# A table of formation energy, mean nearest-neighbour distance and density for crystals that contain zirconium

Here we compare 10 crystals that contain zirconium by their formation energy, mean nearest-neighbour distance and density. Every value comes from a PBEsol calculation in VASP 6.6.1.

| crystal | structure | formation energy (eV/atom) | mean nearest-neighbour distance (Å) | density (g/cm³) |
|---|---|---|---|---|
| ZrSi2GeO8 | P1 | −2.64 | 1.6774 | 2.81 |
| ZrGeO3 | cubic perovskite | −2.12 | 2.2149 | 5.14 |
| Zr2CS | P6_3/mmc | −1.49 | 2.3962 | 6.25 |
| ZrGe | Cmcm | −0.61 | 2.7559 | 6.54 |
| Zr3Sn3N8 | Imm2 | −0.74 | 2.1139 | 6.57 |
| ZrV2N3 | Immm | −1.36 | 2.0570 | 6.72 |
| Zr4AlSn | P-6m2 | −0.46 | 2.8714 | 6.82 |
| ZrMo7Si8 | Pmmm | −0.17 | 2.5131 | 7.08 |
| Zr2HfO6 | Immm | −3.55 | 2.1796 | 7.85 |
| ZrHfV2Re2 | Pmma | −0.39 | 2.7287 | 12.59 |

- The mean nearest-neighbour distance ranges from 1.6774 Å for ZrSi2GeO8 up to 2.8714 Å for Zr4AlSn.
- Where the mean nearest-neighbour distance is larger, the formation energy tends to be higher too.
- The trend does not hold for ZrGeO3 and Zr3Sn3N8. The mean nearest-neighbour distance of ZrGeO3 (2.2149 Å) exceeds that of Zr3Sn3N8 (2.1139 Å), while the formation energy of ZrGeO3 (−2.12 eV/atom) is lower than the −0.74 eV/atom of Zr3Sn3N8.
- Compare ZrGe with ZrMo7Si8 and the rule fails again. The mean nearest-neighbour distance is larger for ZrGe, 2.7559 Å rather than 2.5131 Å. The formation energy, however, is lower for ZrGe: −0.61 eV/atom, where ZrMo7Si8 has −0.17 eV/atom.
- Similar mean nearest-neighbour distances do not guarantee similar formation energies. ZrGeO3 has 2.2149 Å and −2.12 eV/atom, while Zr2HfO6 has 2.1796 Å and −3.55 eV/atom.